For 10 crystals of space group I-4 that contain nitrogen, the table gives volume per atom, density and lattice parameter c. The values come from PET-OMat-S+D3(BJ) calculations run in UPET 0.3.1.

```
crystal    volume per atom (Å³)  density (g/cm³)  c (Å)
Mg2SiSnN4                 12.21              4.3  8.842
YAlGa2N4                  12.63              5.1  9.145
HfSi5N8                   10.48              4.9  6.612
ZrSi5N8                   10.54              3.9  6.626
TiSi5N8                   10.08              3.5  6.564
Si5CN8                     8.91              3.5  6.135
Ca2TiGeN4                 13.74              3.9  7.540
SiGe5N8                   11.11              5.4  6.718
Si5GeN8                    9.88              3.9  6.560
YGa2InN4                  13.96              5.9  9.363
```

Crystals with a larger lattice parameter c mostly have a larger volume per atom as well. Compare Mg2SiSnN4 with Ca2TiGeN4. Mg2SiSnN4 has the larger lattice parameter c, 8.842 Å against 7.540 Å, and still its volume per atom of 12.21 Å³ is smaller than the 13.74 Å³ of Ca2TiGeN4. The series TiSi5N8 6.564 Å, ZrSi5N8 6.626 Å, HfSi5N8 6.612 Å replaces one element by the next one down its group. The lattice parameter c goes up at some steps and down at others.